For 6 films with (001) faces that contain rhodium, surface energy, density of states near the Fermi level and work function were calculated with r2SCAN in GPAW and are tabulated below.

| crystal | crystal structure | film | surface energy (J/m²) | DOS within 0.2 eV of the Fermi level (states/eV per atom) | work function (eV) |
|---|---|---|---|---|---|
| Rh(001) | fcc | 17.0 Å | 2.538 | 1.4 | 5.089 |
| RhGe(001) | Pnma | 12.9 Å | 1.633 | 0.4 | 4.582 |
| RhRu2(001) | C2/m | 12.3 Å | 2.562 | 1.1 | 4.897 |
| RhRu(001) | C2/m | 16.5 Å | 2.669 | 1.2 | 4.972 |
| RhTe2(001) | Pa-3 | 12.9 Å | 0.430 | 0.5 | 4.569 |
| RhSn(001) | P2_13 | 10.3 Å | 1.051 | 0.5 | 4.439 |

Where the work function is larger, the density of states near the Fermi level is usually higher too. Compared with RhSn(001), RhGe(001) has a larger work function (4.582 eV, 4.439 eV) and still a lower density of states near the Fermi level (0.4 states/eV per atom, 0.5 states/eV per atom). Of all entries, Rh(001) has the largest work function, at 5.089 eV, and RhSn(001) the smallest, at 4.439 eV.